The entries in the table are the Young's modulus, elastic constant C12 and elastic constant C11 of 10 crystals that contain platinum, computed with MACE-MPA-0 in MACE 0.3.16.

```
crystal	structure	Young's modulus (GPa)	C12 (GPa)	C11 (GPa)
Co5Pt3SiGe3	P3m1	91	214.8	272.31
CoNi2PtRu4	P4/mmm	332	201.0	407.75
TaPt3	Cu3Au type	187	200.1	328.82
PaPt3	P6_3/mmc	168	198.7	326.19
GaPt3	Cu3Au type	174	184.9	267.07
FeAuPt2	P4/mmm	187	169.4	262.82
FeNi9PdPt	P4mm	239	165.5	282.35
MnPdPt2	P4mm	171	112.2	279.62
MnPtAs	P4_2/mmc	70	88.4	162.47
Ga2Pt	antifluorite	47	82.2	104.17
```

- Crystals with a higher elastic constant C11 tend to have a higher Young's modulus as well, although the trend is not without exceptions.
- The trend does not hold for PaPt3 and FeAuPt2. With 326.19 GPa, PaPt3 has the higher elastic constant C11 (against 262.82 GPa for FeAuPt2), but its Young's modulus is lower: 168 GPa against 187 GPa.
- The highest Young's modulus in the table belongs to CoNi2PtRu4 (332 GPa), the lowest to Ga2Pt (47 GPa).